The numbers in this table are calculated, not measured: maximum atomic spin moments for 10 crystals that contain manganese, from HSE06 runs in VASP. Before these calculations, all structures had been relaxed with PBEsol. Mean atomic mass is worked out from the formula, not computed in the runs.

\begin{tabular}{lrrr}
\hline
crystal & structure & mean atomic mass (u) & max. spin moment of an atom (μB) \\
\hline
NaMnH3 & cubic perovskite & 16.2 & 4.194 \\
LiMn3CrO8 & P-1 & 27.1 & 2.968 \\
MnNi3F8 & P2/m & 31.9 & 4.613 \\
SrMnO3 & cubic perovskite & 38.1 & 2.757 \\
CaLa2MnO6 & R-3 & 46.9 & 2.926 \\
Mn2SeS & P3m1 & 55.2 & 4.523 \\
Nd2MnO4 & I4/mmm & 58.2 & 2.880 \\
MnHgSeS & P3m1 & 91.6 & 4.483 \\
MnGeTe2 & P4/mmm & 95.7 & 4.403 \\
SrMnPb2 & P4/nmm & 139.2 & 4.258 \\
\hline
\end{tabular}

The maximum atomic spin moment of MnNi3F8 is largest in the table at 4.613 μB, while that of SrMnO3 is smallest at 2.757 μB. Maximum atomic spin moment and mean atomic mass look unrelated in this set, at least as far as we can tell from the table. NaMnH3 and SrMnPb2 sit side by side in maximum atomic spin moment, at 4.194 μB and 4.258 μB, but come apart in mean atomic mass, at 16.2 u and 139.2 u. On average, the maximum atomic spin moment is 2.883 μB for the 4 crystals that contain oxygen and 4.412 μB for the others.